Below are calculated density, Debye temperature, longitudinal speed of sound and Young's modulus for 10 crystals of space group P4mm that contain platinum. Method: PET-OMat-S, program: UPET.

```
crystal,density (g/cm³),elastic Debye temperature (K),longitudinal speed of sound (km/s),Young's modulus (GPa)
CoNiPd2Pt2,14.2,318.34,4.46,198.92
TaFeNiPt,14.4,317.99,4.52,202.84
AlCoCuPt,11.1,322.52,4.67,152.51
FeNiPtW,15.0,355.34,4.83,255.24
CoNiCuPt,12.6,372.62,4.87,220.59
FeNi4Pd2Pt,11.4,369.51,4.90,199.67
Co2NiCu4Pt,10.8,370.29,4.92,184.33
MnFe6CoPt2,11.2,372.07,4.98,197.34
Al3CuPtRh3,9.9,395.48,5.45,208.83
Al6Ni2PtRh3,8.2,412.07,5.74,185.16
```

The highest density belongs to FeNiPtW (15.0 g/cm³), the lowest to Al6Ni2PtRh3 (8.2 g/cm³). On the whole, longitudinal speed of sound goes down as density goes up: where the density is higher, the longitudinal speed of sound tends to be lower.

This does not hold for FeNiPtW and CoNiPd2Pt2, though: the density of FeNiPtW is higher (15.0 g/cm³ compared with 14.2 g/cm³), yet its longitudinal speed of sound is higher than that of CoNiPd2Pt2 (4.83 km/s compared with 4.46 km/s). The same thing happens with CoNiCuPt and AlCoCuPt. With 12.6 g/cm³, CoNiCuPt has the higher density (against 11.1 g/cm³ for AlCoCuPt), but its longitudinal speed of sound is higher: 4.87 km/s against 4.67 km/s. For the 3 crystals that contain aluminium, the density averages 9.7 g/cm³. The others average 12.8 g/cm³.